Computed surface energy, mean nearest-neighbour distance and maximum atomic spin moment of films with (111) faces that contain iron

The table lists the surface energy, mean nearest-neighbour distance and maximum atomic spin moment of 7 films with (111) faces that contain iron, calculated with PBEsol in GPAW.

| crystal | crystal structure | film | surface energy (J/m²) | mean nearest-neighbour distance (Å) | max. spin moment of an atom (μB) |
|---|---|---|---|---|---|
| Fe(111) | bcc | 7.2 Å | 3.22 | 2.35 | 2.72 |
| Fe3Ni(111) | Cu3Au type | 6.0 Å | 2.56 | 2.47 | 2.65 |
| Fe3Pt(111) | Cu3Au type | 4.2 Å | 2.24 | 2.57 | 2.75 |
| Fe3Ge(111) | Cu3Au type | 8.3 Å | 1.85 | 2.50 | 2.26 |
| Fe3W(111) | Cu3Au type | 6.2 Å | 3.12 | 2.50 | 1.54 |
| GaFe3(111) | Cu3Au type | 8.3 Å | 2.18 | 2.49 | 2.40 |
| FePd3(111) | Cu3Au type | 8.8 Å | 1.74 | 2.61 | 3.21 |

The surface energy mostly decreases as the mean nearest-neighbour distance increases. Compared with Fe3Ge(111), Fe3Pt(111) has a larger mean nearest-neighbour distance (2.57 Å against 2.50 Å) but a higher surface energy (2.24 J/m² against 1.85 J/m²), contrary to the trend. Although their mean nearest-neighbour distance is almost equal, at 2.50 Å for Fe3W(111) and 2.49 Å for GaFe3(111), the two differ clearly in surface energy: 3.12 J/m² against 2.18 J/m². Values of the surface energy lie between 1.74 J/m², for FePd3(111), and 3.22 J/m², for Fe(111).